Maximum zone-centre phonon frequency without LO shift, formation energy and mean nearest-neighbour distance of crystals of space group C2 that contain carbon

Below are 14 crystals of space group C2 that contain carbon with their maximum zone-centre phonon frequency without LO shift, formation energy and mean nearest-neighbour distance, all computed with MACE-MPA-0 using MACE 0.3.16.

| crystal | max. phonon at Γ, no LO shift (cm⁻¹) | formation energy (eV/atom) | mean nearest-neighbour distance (Å) |
|---|---|---|---|
| GeC2O6 | 1063 | -1.2457 | 1.4295 |
| Si3C2O10 | 1184 | -2.1294 | 1.4898 |
| NaYC2O6 | 1458 | -2.2847 | 1.5093 |
| Si2GeCO8 | 1114 | -2.1187 | 1.5481 |
| Ge2CO6 | 954 | -1.5116 | 1.5611 |
| Cu4SiCO6 | 1462 | -1.1616 | 1.6124 |
| Li4SiCO6 | 1352 | -2.1499 | 1.6202 |
| Li4TiCO6 | 1404 | -2.3089 | 1.6728 |
| Na4SiCO6 | 1353 | -2.0208 | 1.7421 |
| Ge3Pb2C5 | 575 | 0.8226 | 2.0442 |
| Pd5PtC2 | 447 | 0.2499 | 2.0734 |
| AuPd5C2 | 406 | 0.3349 | 2.0983 |
| HfTi5C2N2 | 601 | -1.1249 | 2.1147 |
| Ti2Ta3NbC6 | 723 | -0.7596 | 2.1961 |

No crystal in the table exceeds Cu4SiCO6 in maximum zone-centre phonon frequency without LO shift (1462 cm⁻¹), and none falls below AuPd5C2 (406 cm⁻¹). Crystals with a higher maximum zone-centre phonon frequency without LO shift tend to have a lower formation energy. An exception: Cu4SiCO6 has a higher maximum zone-centre phonon frequency without LO shift than Si3C2O10 (1462 cm⁻¹ against 1184 cm⁻¹), yet its formation energy is higher (-1.1616 eV/atom against -2.1294 eV/atom).